# Point defects in crystals that contain oxygen: maximum atomic spin moment and maximum gap near the Fermi level

We calculated the maximum atomic spin moment and maximum gap near the Fermi level for 11 point defects in crystals that contain oxygen, using PBE in FLEUR, and collected the results in the table that follows. The geometries used here come from an earlier relaxation with PBEsol.

| crystal | crystal structure | defect | max. spin moment of an atom (μB) | max. gap near the Fermi level (eV) |
|---|---|---|---|---|
| ZrO2 | P4_2/nmc | 25% Nb, −0.5% biaxial strain in the (001) plane | 0.6 | 3.230 |
| Mg2ZnO3 | Immm | Zn vacancy, +1.5% biaxial strain in the (001) plane, cell of 29 atoms | 0.2 | 3.213 |
| Mg5CdO6 | C2/m | Mg vacancy (site 2 of 3), cell of 23 atoms | 0.2 | 3.091 |
| Mg2TiO4 | spinel | 12.5% Cl | 0.4 | 2.878 |
| La2O3 | P-3m1 | N-doped, +1.5% biaxial strain in the (0001) plane, cell of 30 atoms | 0.8 | 2.418 |
| HfTi3O8 | P2/m | 12.5% Cl | 0.3 | 2.017 |
| MgZn2O3 | P-3m1 | Zn vacancy, +3% biaxial strain in the (0001) plane, cell of 23 atoms | 0.2 | 1.946 |
| BaZrO3 | cubic perovskite | 16.7% N | 0.6 | 1.833 |
| SiGeO4 | Pmn2_1 | 12.5% N | 0.5 | 1.473 |
| GeSn3O8 | Immm | Sn vacancy (site 1 of 2), cell of 23 atoms | 0.5 | 1.077 |
| SnO2 | P4_2/mnm | F interstitial, cell of 25 atoms | 0.3 | 0.538 |

If you try to line up the maximum gaps near the Fermi level against the maximum atomic spin moments, no clear pattern comes out for these crystals. If you run down the column, ZrO2 with 25% Nb has the largest maximum gap near the Fermi level at 3.230 eV, and the F interstitial in SnO2 has the smallest at 0.538 eV. The 4 crystals that contain magnesium have a mean maximum gap near the Fermi level of 2.782 eV, while the others average 1.798 eV. For ZrO2 with 25% Nb and the Zn vacancy in Mg2ZnO3 the maximum gap near the Fermi level barely differs (3.230 eV, 3.213 eV), whereas the maximum atomic spin moment clearly does (0.6 μB, 0.2 μB).